**Summary of computed band gaps for crystals that contain magnesium**

For 15 crystals that contain magnesium, the band gaps were calculated with LAK using VASP. The results are given in the table below. The geometries used here were taken from earlier relaxations with PBEsol. The values of mean atomic mass were taken from the formulas and were not part of the computed results.

```
crystal,mean atomic mass (u),band gap (eV)
Mg3Be2O5 (Imm2),17,5.110
MgGeO3 (Pnma),29,4.055
Mg2ZnBe2O5 (Imm2),21,3.930
MgGeN2 (Pna2_1),31,3.680
Mg2SiSnN4 (Pc),31,3.199
Mg3As2 (Pn-3m),45,1.608
Mg3As2 (P-3m1),45,1.519
Mg5TeS4 (R-3m),38,0.640
LiMg14Hf (Amm2),33,0.000
LiMgPt4 (P-6),135,0.000
MgAgSb (half-Heusler),85,0.000
Mg5Hg (P2/m),54,0.000
MgAuSb (half-Heusler),114,0.000
Y2MgGe2 (P4/mbm),69,0.000
Mg3Bi2 (C2/m),98,0.000
```

Grouping the crystals showed that the 3 that contain oxygen had an average band gap of 4.365 eV, while the remaining ones had an average of 0.887 eV. In most cases, a larger band gap was accompanied by a lower mean atomic mass. Compared with LiMg14Hf, Mg3As2 (Pn-3m) had a larger band gap (1.608 eV against 0.000 eV) but a higher mean atomic mass (45 u against 33 u), contrary to the trend.